## Table of density of states near the Fermi level, mean nearest-neighbour distance and density for crystals of two elements

This table lists the density of states near the Fermi level, mean nearest-neighbour distance and density of 15 crystals of two elements, as calculated with GFN1-xTB in tblite.

| crystal | structure | DOS within 0.2 eV of the Fermi level (states/eV per atom) | mean nearest-neighbour distance (Å) | density (g/cm³) |
|---|---|---|---|---|
| Si2C | P-3m1 | 0.585 | 2.00 | 2.365 |
| GeC7 | P-6m2 | 0.101 | 1.60 | 2.846 |
| Si2C3 | R3m | 0.167 | 1.76 | 2.942 |
| Si2C3 | R-3m | 0.203 | 1.77 | 2.960 |
| SiC | Cm | 0.201 | 1.79 | 2.967 |
| AgC6 | P6/mmm | 0.366 | 1.69 | 3.205 |
| CuC6 | P6/mmm | 0.216 | 1.58 | 3.431 |
| NiC6 | P6/mmm | 0.110 | 1.56 | 3.593 |
| CuBr2 | P4/mmm | 0.508 | 2.41 | 4.259 |
| Ag2Cl3 | R-3c | 1.183 | 2.62 | 4.566 |
| Ag2Br3 | R-3c | 1.139 | 2.77 | 5.538 |
| Ag2I3 | R-3c | 1.020 | 2.92 | 6.134 |
| Nb5S4 | I4/m | 1.138 | 2.59 | 6.265 |
| GeC | rock salt | 0.469 | 2.20 | 6.606 |
| WS2 | P4_2/mnm | 0.284 | 2.36 | 7.355 |

The highest density of states near the Fermi level in the table belongs to Ag2Cl3 (1.183 states/eV per atom), the lowest to GeC7 (0.101 states/eV per atom). In most cases, the crystals whose density of states near the Fermi level is higher also have a larger mean nearest-neighbour distance. Against the tendency, AgC6 has a higher density of states near the Fermi level than SiC (0.366 states/eV per atom against 0.201 states/eV per atom) and still a mean nearest-neighbour distance that is smaller, 1.69 Å against 1.79 Å.